Crystals that contain cobalt: calculated mean nearest-neighbour distance and density

This table collects PET-OMAD-S results for the mean nearest-neighbour distance and density of 15 crystals that contain cobalt. I performed the calculations with UPET. The mean atomic mass is taken from the formula of each crystal and does not come from the computations.

| crystal | mean nearest-neighbour distance (Å) | mean atomic mass (u) | density (g/cm³) |
|---|---|---|---|
| Al5Co2 (P6_3/mmc) | 2.37 | 36.11 | 4.453 |
| Co3NiSi8 (Pmmm) | 2.29 | 38.35 | 5.069 |
| Co2NiRuSi8 (R3m) | 2.30 | 41.86 | 5.286 |
| ZnCo2S4 (spinel) | 2.24 | 44.50 | 4.869 |
| ZrCo6Si3Ge3 (P-6m2) | 2.38 | 57.46 | 7.791 |
| CoNi2PtSi4 (Pm) | 2.29 | 60.47 | 8.047 |
| ZrHfCo4Si4 (C2/m) | 2.34 | 61.78 | 7.856 |
| CoNiGe2 (Pmc2_1) | 2.32 | 65.72 | 8.466 |
| Ti5CoSb2 (I4/mcm) | 2.57 | 67.72 | 6.724 |
| YGa5Co (P4/mmm) | 2.58 | 70.92 | 7.085 |
| TaAlCo2 (P4/mmm) | 2.50 | 81.45 | 10.845 |
| InCo2Sb (C2/m) | 2.53 | 88.61 | 9.202 |
| TaCo3 (R-3m) | 2.46 | 89.44 | 12.886 |
| CoWSi (Amm2) | 2.40 | 90.29 | 12.456 |
| Hf6CoBi2 (P-62m) | 2.80 | 171.98 | 13.739 |

A higher mean atomic mass mostly goes along with a larger mean nearest-neighbour distance in this set. Compare CoNi2PtSi4 and Al5Co2. The mean atomic mass of CoNi2PtSi4 is higher (60.47 u against 36.11 u), but its mean nearest-neighbour distance is smaller (2.29 Å against 2.37 Å), contrary to the tendency. Hf6CoBi2 shows the largest mean nearest-neighbour distance in the table, 2.80 Å, while ZnCo2S4 shows the smallest, 2.24 Å.